### Calculated mean nearest-neighbour distance and density for crystals of three elements

Calculated values of mean nearest-neighbour distance and density for 10 crystals of three elements follow. Method: r2SCAN+D4, program: the unnamed code. Mean atomic mass needs no calculation. The formula fixes it.

| crystal | structure | mean nearest-neighbour distance (Å) | density (g/cm³) | mean atomic mass (u) |
|---|---|---|---|---|
| AsH4F | P6_3mc | 1.320 | 1.02 | 16.3 |
| B6P5N | P31m | 1.796 | 3.08 | 19.5 |
| SrSiO3 | cubic perovskite | 1.976 | 5.59 | 32.7 |
| AlCuS2 | P6_3/mmc | 2.195 | 3.51 | 38.7 |
| SrCaO2 | P4/mmm | 2.491 | 4.28 | 39.9 |
| MgIn2O4 | spinel | 2.068 | 5.95 | 45.4 |
| AlBAs2 | R3m | 2.178 | 4.30 | 46.9 |
| Mg5CdAs4 | P-42m | 2.653 | 3.77 | 53.4 |
| LaInO3 | R-3c | 2.184 | 7.17 | 60.3 |
| LaInO | P4/nmm | 2.631 | 6.30 | 89.9 |

The density is highest for LaInO3 at 7.17 g/cm³ and lowest for AsH4F at 1.02 g/cm³. As a rule, the entries with higher densities also show higher mean atomic masses.

SrSiO3 and Mg5CdAs4 go against this: SrSiO3 has the higher density (5.59 g/cm³ against 3.77 g/cm³), yet its mean atomic mass is lower, 32.7 u against 53.4 u. The lower density of Mg5CdAs4 comes from the room its atoms take up. Its volume per atom is 23.5 Å³, compared with 9.7 Å³ for SrSiO3, and this more than offsets the heavier atoms. Mean density: 6.47 g/cm³ for the 3 entries that contain indium, 3.65 g/cm³ for the rest.